Calculated band gaps of crystals that contain zirconium

Calculations with PBEsol+U in Quantum ESPRESSO 7.5 give the band gaps listed below for 11 crystals that contain zirconium. The structures entering these calculations were taken from an earlier relaxation with PBE. The mean atomic mass is not a result of the calculations, but follows directly from the formula.

| crystal | structure | mean atomic mass (u) | band gap (eV) |
|---|---|---|---|
| ZrHf3O8 | P-43m | 62.89 | 4.3 |
| Sr2ZrSi2O8 | P4bm | 34.66 | 3.8 |
| Zr2HfSnO8 | I-42m | 50.64 | 3.6 |
| Zr2HfTiO8 | Pm | 44.73 | 3.2 |
| ZrHfTi2O8 | P2 | 41.12 | 2.9 |
| ZrHfSi2N4O2 | P1 | 41.39 | 2.9 |
| ZrTiO4 | P2/c | 33.85 | 2.9 |
| ZrTiPb2O6 | Imm2 | 64.95 | 2.7 |
| ZrTiPb2O6 | I4mm | 64.95 | 2.3 |
| Zr2GeSnO8 | I-42m | 41.81 | 2.2 |
| ZrTiGe2O6 | Fm-3m | 38.03 | 1.6 |

The largest band gap in the table belongs to ZrHf3O8, at 4.3 eV, and the smallest to ZrTiGe2O6, at 1.6 eV. Knowing the band gap of a crystal in this table gives no clear indication of its mean atomic mass. The mean band gap is 3.4 eV for the 5 crystals that contain hafnium and 2.6 eV for the others.